### Computed minimum optical phonon frequency, maximum zone-centre phonon frequency without LO shift and lattice parameter a of crystals with the Heusler structure

We ran PET-OMAD-S calculations in UPET on 9 crystals with the Heusler structure, and the table shows the resulting minimum optical phonon frequency, maximum zone-centre phonon frequency without LO shift and lattice parameter a.

```json
[
  {"crystal": "SrTlHg2", "min. optical phonon at Γ (cm⁻¹)": 59.58, "max. phonon at Γ, no LO shift (cm⁻¹)": 110.6, "a (Å)": 7.5199},
  {"crystal": "LuInAu2", "min. optical phonon at Γ (cm⁻¹)": 70.03, "max. phonon at Γ, no LO shift (cm⁻¹)": 112.5, "a (Å)": 6.8191},
  {"crystal": "ZnPd2Bi", "min. optical phonon at Γ (cm⁻¹)": 79.17, "max. phonon at Γ, no LO shift (cm⁻¹)": 123.0, "a (Å)": 6.5061},
  {"crystal": "CdAg2Au", "min. optical phonon at Γ (cm⁻¹)": 98.20, "max. phonon at Γ, no LO shift (cm⁻¹)": 149.6, "a (Å)": 6.5272},
  {"crystal": "TiAgPd2", "min. optical phonon at Γ (cm⁻¹)": 131.92, "max. phonon at Γ, no LO shift (cm⁻¹)": 195.9, "a (Å)": 6.2557},
  {"crystal": "Sc2ZnPt", "min. optical phonon at Γ (cm⁻¹)": 74.19, "max. phonon at Γ, no LO shift (cm⁻¹)": 244.6, "a (Å)": 6.5334},
  {"crystal": "TiZnIr2", "min. optical phonon at Γ (cm⁻¹)": 165.50, "max. phonon at Γ, no LO shift (cm⁻¹)": 246.5, "a (Å)": 6.0514},
  {"crystal": "Li2MgTl", "min. optical phonon at Γ (cm⁻¹)": 132.17, "max. phonon at Γ, no LO shift (cm⁻¹)": 316.7, "a (Å)": 6.6699},
  {"crystal": "Al2NiMo", "min. optical phonon at Γ (cm⁻¹)": 177.17, "max. phonon at Γ, no LO shift (cm⁻¹)": 326.0, "a (Å)": 5.9724}
]
```

There is a general tendency for the minimum optical phonon frequency to be lower in crystals whose lattice parameter a is larger, with some exceptions. One exception to this is Li2MgTl, which has a larger lattice parameter a than ZnPd2Bi (6.6699 Å against 6.5061 Å), yet its minimum optical phonon frequency of 132.17 cm⁻¹ is higher than the 79.17 cm⁻¹ of ZnPd2Bi. Looking at the lattice parameter a, the values span from 5.9724 Å for Al2NiMo to 7.5199 Å for SrTlHg2.